Refractive index and bulk modulus, calculated with PBE+D3(BJ) in Quantum ESPRESSO, for 8 crystals that contain cadmium. Values are below. The mean atomic mass column comes from the formula, not from the calculations.

| crystal | structure | long-wavelength refractive index | bulk modulus (GPa) | mean atomic mass (u) |
|---|---|---|---|---|
| CdSnBr6 | R3 | 2.090 | 13.15 | 88.82 |
| CdGeBr6 | R3 | 2.192 | 14.28 | 83.06 |
| Cd2I3Cl | R-3m | 2.185 | 16.92 | 106.83 |
| CdCl2 | CdI2 type | 1.878 | 20.66 | 61.10 |
| MgCd2Cl6 | P-31m | 1.818 | 20.87 | 51.31 |
| MgCdCl4 | P2/m | 1.785 | 21.12 | 46.42 |
| Mg2CdCl6 | P-31m | 1.762 | 21.35 | 41.52 |
| CdH2O2 | P-3m1 | 1.879 | 48.25 | 29.28 |

Crystals with a higher bulk modulus mostly have a lower mean atomic mass. Not without exceptions. Cd2I3Cl is an exception with respect to CdSnBr6. Its bulk modulus is higher (16.92 GPa against 13.15 GPa), but its mean atomic mass is higher (106.83 u against 88.82 u). Bulk modulus runs from 13.15 GPa for CdSnBr6 up to 48.25 GPa for CdH2O2.